## Mean nearest-neighbour distance and bulk modulus of crystals that contain phosphorus

The data set covers 6 crystals that contain phosphorus. For each of them the table gives the mean nearest-neighbour distance and bulk modulus, calculated with MACE-MPA-0 in MACE.

| crystal | structure | mean nearest-neighbour distance (Å) | bulk modulus (GPa) |
|---|---|---|---|
| In2AsP | Ima2 | 2.610 | 60.70 |
| Pd16SbPI2 | I-4 | 2.503 | 109.86 |
| TaNb2MoP4 | P-6m2 | 2.488 | 208.52 |
| EuZn2AsP | P3m1 | 2.606 | 62.25 |
| WMoSbAsP2 | Pm | 2.441 | 135.25 |
| TaNb4P5 | C2/m | 2.473 | 146.69 |

- On the whole, a higher bulk modulus goes with a smaller mean nearest-neighbour distance in this table.
- Against this tendency, the mean nearest-neighbour distance of TaNb2MoP4 (2.488 Å) is larger than that of WMoSbAsP2 (2.441 Å), although TaNb2MoP4 has a higher bulk modulus (208.52 GPa against 135.25 GPa).
- The mean nearest-neighbour distance ranges from 2.441 Å for WMoSbAsP2 up to 2.610 Å for In2AsP.